Table of mean nearest-neighbour distance and density for crystals of space group Pmm2 that contain nitrogen

For 16 crystals of space group Pmm2 that contain nitrogen, the table gives the mean nearest-neighbour distance and density as calculated with PBEsol in VASP 6.6.1.

| crystal | mean nearest-neighbour distance (Å) | density (g/cm³) |
|---|---|---|
| Ga5InSb5N | 2.53 | 5.809 |
| AlIn3Sb2PN | 2.41 | 5.573 |
| Al6As4PN | 2.24 | 3.523 |
| Al2In2P3N | 2.21 | 4.099 |
| HfMoN2 | 2.20 | 11.778 |
| TaW3N4 | 2.19 | 15.996 |
| GaIn3SbN3 | 2.19 | 6.831 |
| HfNb2MoN4 | 2.18 | 10.246 |
| Zr3Ti3C2N4 | 2.17 | 6.322 |
| HfTiNb2N4 | 2.16 | 9.302 |
| RuWCN | 2.14 | 12.972 |
| ScAlN2 | 2.09 | 4.213 |
| ZrTiV2N4 | 2.07 | 6.427 |
| Al3Ga3As2N4 | 2.03 | 4.862 |
| B4As3N | 1.82 | 5.089 |
| GaBAsN | 1.82 | 5.247 |

The density does not follow the mean nearest-neighbour distance in any clear way here. At the top of the range for density stands TaW3N4 with 15.996 g/cm³. At the bottom stands Al6As4PN with 3.523 g/cm³.